What follows is a table of 11 point defects in crystals that contain calcium, each given with its defect formation energy and gap between filled and empty levels. None of these figures was measured: they come from calculations with PBE, carried out in CP2K 2026.2.

```
crystal	crystal structure	defect	defect formation energy (eV)	gap between filled and empty levels (eV)
Ca4LiGaAs4	Cm	Ca vacancy (6-fold site), cell of 29 atoms	4.3	0.00
Ba3CaH8	Pm-3m	H vacancy, cell of 47 atoms	0.3	0.00
CaH2O2	–	Ca vacancy, sheet, cell of 34 atoms	9.9	0.00
SrCaGe	Pnma	Ge vacancy, cell of 23 atoms	3.0	0.00
CaSc2CO2	I4/mmm	Ca vacancy, cell of 29 atoms	2.9	0.00
Ca2ZrHfS6	R3	Zr interstitial, cell of 31 atoms	-1.0	0.05
Ca6SbAsN2	Fm-3m	O interstitial, cell of 31 atoms	-2.3	0.28
SrCaTeS	R3m	S vacancy, cell of 27 atoms	4.8	0.54
SrCaTi2O6	I-42m	Sr-on-Ca antisite, cell of 40 atoms	0.0	2.06
CaGa4O7	C2/c	O vacancy (site 3 of 4), cell of 23 atoms	4.0	2.45
Ca3PbF8	Pm-3m	Pb-on-Ca antisite, cell of 24 atoms	4.8	4.59
```

Within this set, defect formation energy and gap between filled and empty levels vary without an evident link.

Only neutral defects are treated, and the energies assume that atoms are exchanged with the pure elements.